### Mean nearest-neighbour distance and formation energy of crystals that contain zirconium

Below are 14 crystals that contain zirconium with their mean nearest-neighbour distance and formation energy, all computed at the optB88-vdW level using SIESTA.

| crystal | structure | mean nearest-neighbour distance (Å) | formation energy (eV/atom) |
|---|---|---|---|
| Zr3Cu4Pb2 | P-62m | 2.606 | −0.053 |
| Zr3Au4Pb2 | P-62m | 2.879 | −0.210 |
| ZrSi | Cmmm | 2.745 | −0.534 |
| Zr3PC | R3c | 2.365 | −0.877 |
| ZrTiSe6 | Pm | 2.563 | −0.999 |
| ZrIrSi | Pnma | 2.585 | −1.090 |
| Zr3CN | R3c | 2.284 | −1.267 |
| Zr4HfN5 | R-3m | 2.286 | −2.201 |
| Ba2ZrPbO6 | I4/m | 2.257 | −2.849 |
| ZrHf2SnO8 | Cm | 2.071 | −3.278 |
| KScZr2O6 | P4/mmm | 2.197 | −3.327 |
| ZrHfSi2O8 | I-4m2 | 1.727 | −3.408 |
| BaSrZr2O6 | P4/mmm | 2.271 | −3.724 |
| ZrO2 | P4_2/nmc | 2.091 | −3.799 |

In this set, the formation energy is highest for Zr3Cu4Pb2 (−0.053 eV/atom) and lowest for ZrO2 (−3.799 eV/atom). Crystals with a larger mean nearest-neighbour distance tend to have a higher formation energy as well. BaSrZr2O6 runs against this trend: its mean nearest-neighbour distance is larger than that of ZrHf2SnO8 (2.271 Å against 2.071 Å), yet its formation energy, at −3.724 eV/atom, is lower than the −3.278 eV/atom of ZrHf2SnO8. Averaged over the 6 entries that contain oxygen, the formation energy is −3.397 eV/atom. For the rest it is −0.904 eV/atom. Compare Zr3CN and Ba2ZrPbO6. Their mean nearest-neighbour distances are close, 2.284 Å and 2.257 Å, yet their formation energies are −1.267 eV/atom and −2.849 eV/atom.